This report covers 11 films that contain iridium. For each of them I calculated the surface energy and mean nearest-neighbour distance with SevenNet-l3i5 in SevenNet, and the table gives the values.

```
crystal         crystal structure    film  surface energy (J/m²)  mean nearest-neighbour distance (Å)
IrRu(11-20)                  R-3m   5.4 Å                    3.2                                2.651
CoIrRu2(100)               I4/mmm   5.6 Å                    3.0                                2.649
LiIr(11-20)               WC type   5.3 Å                    2.1                                2.578
TaMnAlIr(110)               F-43m   6.4 Å                    1.7                                2.548
Al3CuIr(11-20)               P3m1   4.2 Å                    1.4                                2.479
CoIr(11-20)                  R-3m   4.0 Å                    3.2                                2.423
Co4Ir(100)                   C2/m  10.9 Å                    2.5                                2.413
LiBeCuIr(110)               F-43m   3.9 Å                    1.2                                2.363
CoIrSi4(11-20)               R-3m   5.8 Å                    1.4                                2.335
NiIrSi4(11-20)               R-3m   3.9 Å                    1.2                                2.315
IrSnO4(100)                  Cmmm   6.6 Å                    1.2                                1.978
```

As far as I can see, the mean nearest-neighbour distance tends to follow the surface energy: where the surface energy is higher, the mean nearest-neighbour distance is usually larger too. I note an exception in CoIr(11-20) compared with LiIr(11-20): its surface energy is higher (3.2 J/m² versus 2.1 J/m²), while its mean nearest-neighbour distance is smaller (2.423 Å versus 2.578 Å). IrRu(11-20) comes out with the largest mean nearest-neighbour distance in the table, 2.651 Å, while the smallest mean nearest-neighbour distance, 1.978 Å, belongs to IrSnO4(100).